The table lists the minimum optical phonon frequencies of 10 crystals of two elements, calculated with rev-vdW-DF2 in CP2K 2026.2. Mean atomic mass is derived from the formula, not from the calculations.

| crystal | mean atomic mass (u) | min. optical phonon at Γ (cm⁻¹) |
|---|---|---|
| WSi2 (I4/mmm) | 80 | 251 |
| NbSe2 (R-3m) | 84 | 143 |
| AlN (P6_3/mmc) | 20 | 74 |
| YPb3 (Cu3Au type) | 178 | 62 |
| RuBi2 (Pnnm) | 173 | 60 |
| SiSn (wurtzite) | 73 | 48 |
| CdO (wurtzite) | 64 | 45 |
| MoSe2 (P6_3/mmc) | 85 | 24 |
| HgTe (P3_221) | 164 | 24 |
| BaSe3 (P4/mbm) | 94 | -83 |

The data give no clear link between the minimum optical phonon frequency and the mean atomic mass. The extremes of minimum optical phonon frequency are 251 cm⁻¹ for WSi2 and -83 cm⁻¹ for BaSe3. Phonon frequencies listed as negative are imaginary. A structure with any such frequency is not stable in this form.